We calculated the formation energy and mean nearest-neighbour distance of 13 crystals of three elements. The method was r2SCAN+D3(BJ)-ATM. The calculations ran in the unnamed code. The column with the mean atomic mass needs no calculation. The formula determines it.

```
crystal          structure  formation energy (eV/atom)  mean atomic mass (u)  mean nearest-neighbour distance (Å)
Pt8SiGe3            P4/mmm                     -0.5162                   151                                 2.49
La3Te2S             I4/mmm                     -2.0170                   117                                 2.99
In6As5P               P3m1                     -0.3685                    91                                 2.61
InCuSe2              P-4m2                     -0.5428                    84                                 2.46
Ga2AsP              Pmn2_1                     -0.4785                    61                                 2.37
Lu2Zr2O7             Fd-3m                     -3.7500                    59                                 2.12
CuBSe2               I-42d                     -0.1883                    58                                 2.15
SrCdO2              P4/mmm                     -2.1082                    58                                 2.45
YCuO2                 R-3m                     -2.6098                    46                                 1.92
KNbO3     cubic perovskite                     -2.8009                    36                                 2.16
NaYO2                 R-3m                     -3.0942                    36                                 2.34
MgSiO3                Ibam                     -3.0160                    20                                 1.68
Sc3B5N8               P3m1                     -0.5064                    19                                 1.76
```

La3Te2S has the largest mean nearest-neighbour distance, with 2.99 Å. MgSiO3 has the smallest, with 1.68 Å. Crystals with a larger mean nearest-neighbour distance mostly have a higher mean atomic mass as well. An exception is NaYO2. Its mean nearest-neighbour distance of 2.34 Å is larger than the 2.12 Å of Lu2Zr2O7. Its mean atomic mass of 36 u is lower than the 59 u of Lu2Zr2O7. A similar mean nearest-neighbour distance does not mean a similar mean atomic mass. Pt8SiGe3 and InCuSe2 show this. Their mean nearest-neighbour distances are 2.49 Å and 2.46 Å, their mean atomic masses 151 u and 84 u.